For 10 crystals that contain nitrogen, the volume per atom, band gap and formation energy were calculated with optB88-vdW using CP2K 2026.2, and the results are given below. Unlike the other columns, the mean atomic mass comes directly from the formula, not from the calculations.

| crystal | structure | mean atomic mass (u) | volume per atom (Å³) | band gap (eV) | formation energy (eV/atom) |
|---|---|---|---|---|---|
| Hf2BrN2Cl | Pmm2 | 83.4 | 19.932 | 2.3 | -2.154 |
| ZrTi2N3 | P-3m1 | 38.2 | 10.502 | 0.0 | -1.967 |
| ZrHfTi6N8 | P2/m | 41.8 | 10.207 | 0.0 | -1.949 |
| YSc2InN4 | Pmmm | 43.7 | 12.781 | 0.7 | -1.531 |
| HfVN2 | P-6m2 | 64.4 | 10.186 | 0.0 | -1.486 |
| Si5GeN8 | Pm | 23.2 | 10.928 | 4.1 | -1.051 |
| TaMoN2 | P-6m2 | 76.2 | 10.636 | 0.0 | -0.960 |
| AlGa4N5 | R3m | 37.6 | 11.634 | 1.8 | -0.832 |
| Ta2RuN3 | P-6 | 84.2 | 11.503 | 0.0 | -0.680 |
| HfSiGe3SnN8 | Pm | 46.8 | 13.637 | 1.4 | -0.440 |

Most crystals with a larger band gap also show a larger volume per atom, although the pattern is not strict. The tendency does not hold for Si5GeN8 and YSc2InN4. With 4.1 eV against 0.7 eV, Si5GeN8 leads in band gap, while its volume per atom of 10.928 Å³ is smaller than the 12.781 Å³ of YSc2InN4.